### Mean nearest-neighbour distance and density computed for crystals of space group P-3m1

I calculated the mean nearest-neighbour distance and density of 12 crystals of space group P-3m1 with PBE, using GPAW, and the values are collected in the table below.

| crystal | mean nearest-neighbour distance (Å) | density (g/cm³) |
|---|---|---|
| Hf2TaC3 | 2.28 | 13.1 |
| Ta2Co9W | 2.54 | 12.5 |
| ZnPb2S3 | 2.83 | 6.9 |
| NbCr2C3 | 2.10 | 6.7 |
| CsAu3S2 | 2.62 | 6.5 |
| NbMnP2 | 2.40 | 6.0 |
| NaLiCu2Te2 | 2.77 | 5.3 |
| Al3CuRh | 2.50 | 5.3 |
| Co2NiSi6 | 2.31 | 4.9 |
| Al2Cu | 2.58 | 4.4 |
| LiCuSi2B2 | 2.22 | 3.3 |
| RbLi2H3 | 2.31 | 2.1 |

As far as I can tell, knowing the mean nearest-neighbour distance of a crystal in this set tells you little about its density.